We calculated density, minimum direct gap and mean nearest-neighbour distance for 10 crystals of space group P3m1 that contain nitrogen. The runs used PBE in CP2K 2026.2. Results are in the table.

```
crystal,density (g/cm³),minimum direct gap (eV),mean nearest-neighbour distance (Å)
Ga3InN4,6.1,0.525,1.99
CdGePN,5.1,0.327,2.08
Al2InN3,4.7,1.107,1.94
ScAl2Ga3N6,4.5,2.435,1.95
Al2InBN4,4.5,1.070,1.80
Al3InN4,4.4,1.349,1.93
ScGaBN3,4.3,2.389,1.80
ScB2N3,3.5,1.373,1.64
AlBN2,3.3,5.059,1.65
Al2BN3,3.2,4.095,1.73
```

Crystals with a larger mean nearest-neighbour distance mostly have a higher density as well. Al2BN3 and ScB2N3 do not fit. With 1.73 Å against 1.64 Å, Al2BN3 has the larger mean nearest-neighbour distance. Its density, 3.2 g/cm³, is nonetheless lower than that of ScB2N3, 3.5 g/cm³.